Table of net spin moments per atom for crystals of space group Pmn2_1

Calculations with PBEsol in FLEUR MaX-R8.1 yield the net spin moments per atom of the 6 crystals of space group Pmn2_1 in the table. Structural relaxation had been carried out separately, with PBE. The mean atomic mass is not a result of the calculations but follows from the formula.

```
crystal  net moment per atom (μB)  mean atomic mass (u)
MnFeB2                      0.793                    33
MnCoAs2                     0.296                    66
FeCoB2                      0.278                    34
TiVO4                       0.167                    27
Co2SiGe                     0.126                    55
TiTaO4                      0.079                    49
```

At the extremes of net spin moment per atom stand MnFeB2 with 0.793 μB and TiTaO4 with 0.079 μB. The values of net spin moment per atom and mean atomic mass in the table appear unrelated.